**Crystals of space group R-3 and their calculated lattice parameter a and effective hole mass**

For 8 crystals of space group R-3, the lattice parameter a and effective hole mass given here were obtained from revTPSS calculations carried out with VASP.

\begin{tabular}{lrr}
\hline
crystal & a (Å) & hole mass (mₑ) \\
\hline
LiTaO3 & 5.225 & 1.6 \\
YScB2S6 & 6.080 & 0.6 \\
LaScB2S6 & 6.153 & 0.7 \\
LiBiO3 & 5.488 & 2.7 \\
LiNbO3 & 5.245 & 1.7 \\
Li2TaSbO6 & 5.182 & 2.0 \\
ScInB2S6 & 6.005 & 0.6 \\
Li2TaAsO6 & 5.029 & 2.1 \\
\hline
\end{tabular}

Averaged over the 3 entries that contain sulfur, the effective hole mass is 0.6 mₑ, compared with 2.0 mₑ for the rest. In general, a larger effective hole mass goes along with a smaller lattice parameter a in this set. This is not without exceptions. LiBiO3, whose effective hole mass of 2.7 mₑ is larger than that of LiTaO3 (1.6 mₑ), has a lattice parameter a of 5.488 Å, which is larger than the 5.225 Å of LiTaO3.

It should be kept in mind that calculations like these leave open whether all of the crystals can be made, as some exist only on paper.